The table below lists the band gaps of 8 crystals of two elements, calculated with HSE06 in the unnamed code. The atomic positions and cell shapes had already been relaxed with PBEsol, not with the method used for these calculations. Mean atomic masses were not computed in this study but derived from the formulas.

| crystal | structure | band gap (eV) | mean atomic mass (u) |
|---|---|---|---|
| SiC4 | R-3m | 1.71 | 15.2 |
| Nb2O5 | Pmmn | 3.64 | 38.0 |
| Si3Ge2 | R-3m | 0.89 | 45.9 |
| CdO | wurtzite | 1.11 | 64.2 |
| VSe | NiAs type | 0.00 | 65.0 |
| FeBi2 | I4/mcm | 0.00 | 157.9 |
| CuAu3 | Cu3Au type | 0.00 | 163.6 |
| PbTe | rock salt | 1.06 | 167.4 |

In this set, a higher mean atomic mass generally comes with a smaller band gap, although the relation is not strict. Compare PbTe and VSe. The mean atomic mass of PbTe (167.4 u) is higher than that of VSe (65.0 u), but the band gap of PbTe (1.06 eV) is larger than that of VSe (0.00 eV).